The table below lists the volume per atom and density of 12 crystals that contain tin, calculated with rSCAN in VASP 6.6.1. No calculation lies behind the mean atomic mass, which is determined by the composition given in the formula.

```
crystal      structure  volume per atom (Å³)  mean atomic mass (u)  density (g/cm³)
Ge5SnPb4           I-4                 31.56                131.07              6.9
Ge3Sn            P-4m2                 25.92                 84.15              5.4
TaSn2B            P3m1                 20.92                107.29              8.5
Ti4PdPt3Sn4      P-43m                 19.68                113.16              9.5
GeSn3C2             Cm                 19.63                 75.46              6.4
SnPbBi2O6          R-3                 16.29                 83.99              8.6
Ba2ZrSnO6       P4/mmm                 14.43                 58.06              6.7
Sn3N4            Fd-3m                 13.14                 58.88              7.4
Mg2ZrSnO6        Fm-3m                 13.07                 35.45              4.5
CoNi2Sn        Heusler                 12.76                 73.76              9.6
SnO2              Pbca                 12.57                 50.24              6.6
Zr2GeSnO8         Cmm2                 11.74                 41.81              5.9
```

The largest volume per atom in the set belongs to Ge5SnPb4 (31.56 Å³), and the smallest belongs to Zr2GeSnO8 (11.74 Å³). Crystals with a higher mean atomic mass tend to have a larger volume per atom as well, though the trend is not strict.

Not every pair follows it, however. For Ti4PdPt3Sn4 the mean atomic mass is 113.16 u and for Ge3Sn it is 84.15 u, so Ti4PdPt3Sn4 has the higher mean atomic mass, but its volume per atom of 19.68 Å³ is smaller than the 25.92 Å³ found for Ge3Sn. CoNi2Sn is also an exception when set beside Ba2ZrSnO6, because its mean atomic mass of 73.76 u is higher than the 58.06 u of Ba2ZrSnO6 while its volume per atom of 12.76 Å³ is smaller than the 14.43 Å³ of Ba2ZrSnO6. Averaged over the 5 crystals that contain oxygen, the volume per atom is 13.62 Å³, against 20.52 Å³ for the rest.